Calculations with rSCAN in GPAW gave the formation energy, band gap and volume per atom of 8 crystals that contain mercury shown in the table.

| crystal | formation energy (eV/atom) | band gap (eV) | volume per atom (Å³) |
|---|---|---|---|
| HgPbS2 (P3m1) | -0.3409 | 1.0 | 30.50 |
| LaHg (CsCl type) | -0.5612 | 0.0 | 29.91 |
| Hg2SeS (P-4m2) | -0.2786 | 0.0 | 27.94 |
| LuHgSn (half-Heusler) | -0.2481 | 0.0 | 26.68 |
| CdHgS2 (P3m1) | -0.5411 | 0.6 | 25.74 |
| MgHgS2 (P3m1) | -0.9638 | 1.2 | 24.41 |
| ZnHgS2 (P3m1) | -0.5950 | 0.9 | 22.60 |
| Li2CuHgSb2 (P3m1) | -0.3190 | 0.0 | 20.94 |

A larger band gap mostly goes with a lower formation energy. One exception: band gap is 1.0 eV for HgPbS2 and 0.0 eV for LaHg, while formation energy is -0.3409 eV/atom for HgPbS2 and -0.5612 eV/atom for LaHg, so the formation energy of HgPbS2 is higher despite its larger band gap. Mean band gap: 0.7 eV for the 5 crystals that contain sulfur, 0.0 eV for the rest.